Calculations with PBE+D3(BJ), performed in VASP, provide the mean nearest-neighbour distance, maximum atomic spin moment and density of the 9 crystals that contain tellurium tabulated below. The column for mean atomic mass requires no calculation, since it is determined by the chemical formula.

| crystal | structure | mean nearest-neighbour distance (Å) | max. spin moment of an atom (μB) | mean atomic mass (u) | density (g/cm³) |
|---|---|---|---|---|---|
| ZrVTe2S2 | P3m1 | 2.563 | 0.35 | 76.91 | 5.7 |
| Cr2SiGeTe6 | R3 | 2.554 | 3.02 | 97.03 | 6.1 |
| VTeSe | R3m | 2.546 | 0.78 | 85.84 | 6.6 |
| VInTe2Se2 | P-6m2 | 2.735 | 1.12 | 96.48 | 6.7 |
| MnFeTeSe | Pmm2 | 2.431 | 2.16 | 79.34 | 6.8 |
| Nb3VTe4Se4 | P3m1 | 2.663 | 0.79 | 96.33 | 7.1 |
| VPtTe2Se2 | Pm | 2.558 | 1.19 | 109.86 | 8.3 |
| VPt2Te2Se4 | P-3m1 | 2.581 | 1.65 | 112.47 | 8.6 |
| ReWTeSe3 | Imm2 | 2.556 | 0.47 | 122.43 | 9.6 |

The largest mean nearest-neighbour distance in the table belongs to VInTe2Se2 (2.735 Å), whereas the smallest mean nearest-neighbour distance is found for MnFeTeSe (2.431 Å). No clear relation between mean nearest-neighbour distance and maximum atomic spin moment can be seen in this table. Although the mean nearest-neighbour distance of Cr2SiGeTe6 (2.554 Å) is close to that of VTeSe (2.546 Å), the two differ clearly in maximum atomic spin moment, with 3.02 μB against 0.78 μB.

Not all of these crystals need exist in practice. Calculations of this kind cannot show whether they can be made, and some exist only on paper.